Comparison of films with (110) faces that contain germanium by calculated surface energy, ionisation energy and electron affinity

For 9 films with (110) faces that contain germanium, the surface energy, ionisation energy and electron affinity were calculated with r2SCAN using GPAW, and the results are given in the table.

| crystal | crystal structure | film | surface energy (J/m²) | ionisation energy (eV) | electron affinity (eV) |
|---|---|---|---|---|---|
| GeSnSe2(110) | Cmc2_1 | 8.3 Å | 0.1 | 4.785 | 3.84 |
| MgGeP2(110) | I-42d | 4.1 Å | 0.7 | 5.877 | 4.25 |
| CdGeP2(110) | I-42d | 8.1 Å | 0.7 | 5.566 | 4.46 |
| Mg2Ge(110) | antifluorite | 6.7 Å | 0.9 | 4.107 | 4.03 |
| Si2GeC(110) | I-42d | 3.5 Å | 1.0 | 5.123 | 4.24 |
| SiGeO4(110) | I4_1md | 6.5 Å | 1.2 | 8.892 | 5.17 |
| Ge2N2O(110) | Cmc2_1 | 4.9 Å | 1.5 | 6.841 | 4.41 |
| GeO2(110) | I-42d | 7.2 Å | 1.6 | 8.444 | 5.48 |
| Ge3C2(110) | Imm2 | 11.4 Å | 1.7 | 4.780 | 4.49 |

The highest ionisation energy in the table is found for SiGeO4(110) (8.892 eV), and the lowest ionisation energy for Mg2Ge(110) (4.107 eV). A broad positive relation between ionisation energy and electron affinity is seen: the crystals with a higher ionisation energy mostly show a larger electron affinity. Counter to the trend, MgGeP2(110) shows an electron affinity of 4.25 eV, which is smaller than the 4.49 eV found for Ge3C2(110), even though MgGeP2(110) has the higher ionisation energy (5.877 eV against 4.780 eV). For the remaining crystals the mean ionisation energy is 5.040 eV, whereas for the 3 crystals that contain oxygen it is 8.059 eV.